## Overview of Fermi velocity and minimum optical phonon frequency for elemental crystals

Here we collect 9 elemental crystals and their Fermi velocity and minimum optical phonon frequency. Every value was calculated with PBE, using Quantum ESPRESSO.

\begin{tabular}{lrrr}
\hline
crystal & structure & mean Fermi velocity (×10⁵ m/s) & min. optical phonon at Γ (cm⁻¹) \\
\hline
Si & I4\_1/amd & 12.66 & 131.2 \\
Rh & hcp & 3.89 & 149.6 \\
Sc & hcp & 2.31 & 133.4 \\
Cu & P6\_3/mmc & 9.66 & 77.1 \\
Sn & hcp & 12.28 & 13.8 \\
Ir & hcp & 5.26 & 119.5 \\
Al & P6\_3/mmc & 13.02 & 80.7 \\
In & hcp & 13.43 & 26.6 \\
Re & P6\_3/mmc & 5.23 & 84.1 \\
\hline
\end{tabular}

On the whole, the Fermi velocity and the minimum optical phonon frequency move in opposite directions: a higher Fermi velocity tends to come with a lower minimum optical phonon frequency. The trend breaks for Si and Cu. Si has a Fermi velocity of 12.66 ×10⁵ m/s and Cu one of 9.66 ×10⁵ m/s, yet the minimum optical phonon frequency is 131.2 cm⁻¹ for Si and 77.1 cm⁻¹ for Cu, so higher for Si. Of all crystals in the table, In has the highest Fermi velocity (13.43 ×10⁵ m/s) and Sc the lowest Fermi velocity (2.31 ×10⁵ m/s).